# Results for crystals that contain silver: formation energy, entropy at 298 K and elastic constant C11

Using UPET at the PET-OMAD-S level, we obtain the formation energy, entropy at 298 K and elastic constant C11 of 9 crystals that contain silver, listed in the table. The formula fixes the mean atomic mass, so this column is not a calculated result.

| crystal | formation energy (eV/atom) | entropy at 298 K (J/(K·mol of atoms)) | C11 (GPa) | mean atomic mass (u) |
|---|---|---|---|---|
| ZrAg (P4/nmm) | -0.1482 | 38 | 137.73 | 99.5 |
| MgAg3 (Cu3Au type) | -0.1637 | 39 | 120.85 | 87.0 |
| HfInAg2 (Heusler) | -0.0878 | 45 | 119.75 | 127.3 |
| TiInAg2 (Heusler) | -0.0409 | 41 | 111.74 | 94.6 |
| InAg3 (Cu3Au type) | -0.0507 | 46 | 108.64 | 109.6 |
| ScInAg2 (Heusler) | -0.3593 | 42 | 103.84 | 93.9 |
| NaAg2 (cubic Laves) | -0.0453 | 42 | 78.23 | 79.6 |
| GaAgTe2 (I-42d) | -0.2126 | 44 | 61.87 | 108.2 |
| Cs2InAgCl6 (Fm-3m) | -1.4377 | 47 | 50.03 | 70.1 |

The largest value of the entropy at 298 K belongs to Cs2InAgCl6 (47 J/(K·mol of atoms)) and the smallest to ZrAg (38 J/(K·mol of atoms)). Sorting by entropy at 298 K, we find that the elastic constant C11 mostly falls as the entropy at 298 K rises. HfInAg2 departs from this tendency. Its entropy at 298 K is higher than that of ScInAg2 (45 J/(K·mol of atoms) against 42 J/(K·mol of atoms)), but its elastic constant C11 is higher (119.75 GPa against 103.84 GPa). Grouping the 5 crystals that contain indium gives a mean entropy at 298 K of 44 J/(K·mol of atoms). Outside this group the mean is 41 J/(K·mol of atoms).